**Computed Young's modulus and minimum optical phonon frequency for crystals that contain tungsten**

Here we summarize PBE+D3(BJ) calculations in the unnamed plane-wave code of the Young's modulus and minimum optical phonon frequency for 16 crystals that contain tungsten.

\begin{tabular}{lrr}
\hline
crystal & Young's modulus (GPa) & min. optical phonon at Γ (cm⁻¹) \\
\hline
WMoO4 (Cm) & 149 & 192.31 \\
WMoSe2S2 (Pm) & 106 & 123.09 \\
TaWS4 (Cm) & 106 & 116.28 \\
WMoTe4 (Cm) & 86 & 72.78 \\
Cu2WP2Cl2 (Fmm2) & 44 & 53.23 \\
WMo3S8 (Cm) & 111 & 35.39 \\
WSnSeS3 (P3m1) & 57 & 30.82 \\
ReW2MoS8 (Pmm2) & 105 & 30.78 \\
WMoTe2Se2 (P-6m2) & 101 & 30.15 \\
WMoSe4 (P-6m2) & 103 & 28.32 \\
NbWSeS3 (P3m1) & 91 & 27.79 \\
W2TeS3 (Pmn2\_1) & 108 & 26.68 \\
WMoS2O2 (P-6m2) & 119 & 24.63 \\
ReWTeS3 (P3m1) & 102 & 24.61 \\
W2Mo2TeSe7 (P3m1) & 102 & 18.87 \\
W2Se3S (P-3m1) & 109 & 18.25 \\
\hline
\end{tabular}

The minimum optical phonon frequency is highest for WMoO4, with 192.31 cm⁻¹, and lowest for W2Se3S, with 18.25 cm⁻¹. Sorting the crystals by Young's modulus does not put them in any recognizable order of minimum optical phonon frequency. A similar Young's modulus does not mean a similar minimum optical phonon frequency. For TaWS4 and W2TeS3 the Young's modulus is 106 GPa and 108 GPa, but the minimum optical phonon frequency is 116.28 cm⁻¹ and 26.68 cm⁻¹.